# Calculated volume per atom, Young's modulus, Debye temperature and Poisson's ratio of crystals that contain oxygen

All volume per atom, Young's modulus, Debye temperature and Poisson's ratio values for the 17 crystals that contain oxygen below were calculated in SevenNet 0.13.0 at the SevenNet-l3i5 level.

| crystal | structure | volume per atom (Å³) | Young's modulus (GPa) | elastic Debye temperature (K) | Poisson's ratio |
|---|---|---|---|---|---|
| ZnCdRh4O8 | F-43m | 12.2 | 82.8 | 300.3 | 0.4155 |
| ZrNbO4 | Pmn2_1 | 12.8 | 173.5 | 494.9 | 0.3547 |
| La4B2N2O3 | Cm | 14.6 | 126.4 | 361.9 | 0.3328 |
| Ba3MgZn2B3O9F3 | R3 | 14.2 | 78.6 | 354.6 | 0.3319 |
| ScInSiGeO7 | C2 | 12.6 | 142.3 | 497.1 | 0.3290 |
| Ce3ZrO8 | Pm-3m | 13.0 | 199.9 | 472.7 | 0.3226 |
| Mg2GaIn3O8 | R-3m | 12.7 | 152.6 | 463.0 | 0.3140 |
| Pb2Sb3AsO12 | P312 | 14.8 | 111.2 | 346.2 | 0.3047 |
| Na2TeO4 | Fddd | 16.2 | 33.5 | 252.4 | 0.3047 |
| ScAl3Ga4O12 | R3 | 9.8 | 240.7 | 664.2 | 0.3031 |
| Sr2ScTaO6 | Amm2 | 13.7 | 172.1 | 463.0 | 0.2812 |
| Ba3TiNb2O9 | P-3m1 | 14.0 | 202.8 | 489.9 | 0.2809 |
| Li2AlGaO4 | Pc | 10.8 | 125.3 | 576.2 | 0.2617 |
| Ba2ScTaO6 | P4/mmm | 14.5 | 218.3 | 485.6 | 0.2414 |
| BSbO4 | I4_1/amd | 9.3 | 286.3 | 697.5 | 0.2382 |
| Ba2TiPbO6 | Amm2 | 15.3 | 142.3 | 386.7 | 0.2370 |
| Si2GeSnO8 | C2 | 16.3 | 43.7 | 335.9 | −0.0176 |

There is a general tendency for the Debye temperature to be higher in crystals whose Young's modulus is higher. Ce3ZrO8 and Li2AlGaO4 go against this: Ce3ZrO8 has the higher Young's modulus of the two (199.9 GPa against 125.3 GPa), yet its Debye temperature is lower (472.7 K against 576.2 K). La4B2N2O3 and Li2AlGaO4 nearly match in Young's modulus, at 126.4 GPa and 125.3 GPa, but not in Debye temperature, where they give 361.9 K and 576.2 K. Of all the crystals in the table, BSbO4 shows the highest Young's modulus (286.3 GPa) and Na2TeO4 the lowest (33.5 GPa).